Crystals that contain hafnium compared by formation energy and mean nearest-neighbour distance

The formation energy and mean nearest-neighbour distance listed here for 12 crystals that contain hafnium are calculated values (PBE, GPAW).

```
crystal      structure  formation energy (eV/atom)  mean nearest-neighbour distance (Å)
Hf2Ta            P-3m1                        0.18                                 3.06
Zr3HfNb2Zn6       Cmm2                       -0.10                                 2.78
HfTa3Si4            Pm                       -0.50                                 2.53
Zr2HfTiSi8          Cm                       -0.60                                 2.55
HfTa2Nb2C5        Imm2                       -0.72                                 2.24
HfWN2            P-3m1                       -0.73                                 2.23
Hf5Si3        P6_3/mcm                       -0.74                                 2.72
HfNbCo2Si2      Pmc2_1                       -0.79                                 2.43
ZrHfB4            Immm                       -1.02                                 2.06
Hf2N            rutile                       -1.20                                 2.24
HfTaO4            R-3m                       -2.81                                 2.18
KLaHf2O6        P4/mmm                       -3.22                                 2.23
```

Hf2Ta has the largest mean nearest-neighbour distance in the table (3.06 Å), and ZrHfB4 has the smallest mean nearest-neighbour distance (2.06 Å). Crystals with a higher formation energy tend to have a larger mean nearest-neighbour distance. An exception: ZrHfB4 has a higher formation energy than KLaHf2O6 (-1.02 eV/atom against -3.22 eV/atom), yet its mean nearest-neighbour distance is smaller (2.06 Å against 2.23 Å). With almost equal formation energies, -0.73 eV/atom for HfWN2 and -0.74 eV/atom for Hf5Si3, the two crystals still differ clearly in mean nearest-neighbour distance: 2.23 Å against 2.72 Å.